Table of surface energy, mean nearest-neighbour distance, density of states near the Fermi level and work function for films with (110) faces that contain nitrogen

Surface energy, mean nearest-neighbour distance, density of states near the Fermi level and work function of 8 films with (110) faces that contain nitrogen, from PBE calculations in VASP.

| crystal | crystal structure | film | surface energy (J/m²) | mean nearest-neighbour distance (Å) | DOS within 0.2 eV of the Fermi level (states/eV per atom) | work function (eV) |
|---|---|---|---|---|---|---|
| MoN(110) | I4/mmm | 6.0 Å | 1.6 | 2.021 | 0.3 | 3.753 |
| Ti2CN(110) | P4/mmm | 10.7 Å | 1.4 | 2.076 | 0.3 | 3.476 |
| ZrTiN2(110) | P4/mmm | 6.7 Å | 1.2 | 2.153 | 0.4 | 2.455 |
| Zr2TiN3(110) | I4/mmm | 6.8 Å | 1.3 | 2.156 | 0.4 | 2.422 |
| Hf2TiN3(110) | I4/mmm | 4.5 Å | 1.4 | 2.162 | 0.5 | 2.640 |
| Zr5CN4(110) | I4/mmm | 9.2 Å | 1.4 | 2.210 | 0.3 | 2.370 |
| ZrHfN2(110) | P4/mmm | 4.6 Å | 1.5 | 2.217 | 0.5 | 2.764 |
| ZrN(110) | rock salt | 4.9 Å | 2.7 | 2.229 | 0.6 | 3.159 |

Where work function is larger, surface energy is mostly higher as well. Against the trend, Ti2CN(110) has a larger work function than ZrHfN2(110), 3.476 eV against 2.764 eV, while its surface energy of 1.4 J/m² is lower than the 1.5 J/m² of ZrHfN2(110). For the 5 crystals that contain zirconium, the mean work function is 2.634 eV, compared with 3.290 eV for the rest.